The table below lists the calculated mean nearest-neighbour distance, lattice parameter c, density and formation energy of 6 crystals of space group Pm that contain chlorine. All values were obtained with rev-vdW-DF2 in Quantum ESPRESSO 7.5.

```
crystal        mean nearest-neighbour distance (Å)  c (Å)  density (g/cm³)  formation energy (eV/atom)
Ge3SnAsS2Cl                                   2.50  10.30             4.50                       -0.31
Ge2Sn2AsS2Cl                                  2.50  11.00             4.76                       -0.39
Sn4AsS2Cl                                     2.67  11.17             5.16                       -0.49
BaPbC2S2N2Cl2                                 1.97   8.54             4.06                       -0.82
Ge4AsS2Cl                                     2.45  10.52             4.34                       -0.30
GeSn3AsS2Cl                                   2.59  11.22             4.99                       -0.46
```

Broadly speaking, lattice parameter c and density increase together in this table. The tendency does not hold everywhere. For Ge4AsS2Cl, the lattice parameter c is 10.52 Å, above the 10.30 Å of Ge3SnAsS2Cl, but the density of Ge4AsS2Cl, 4.34 g/cm³, is lower than that of Ge3SnAsS2Cl, 4.50 g/cm³.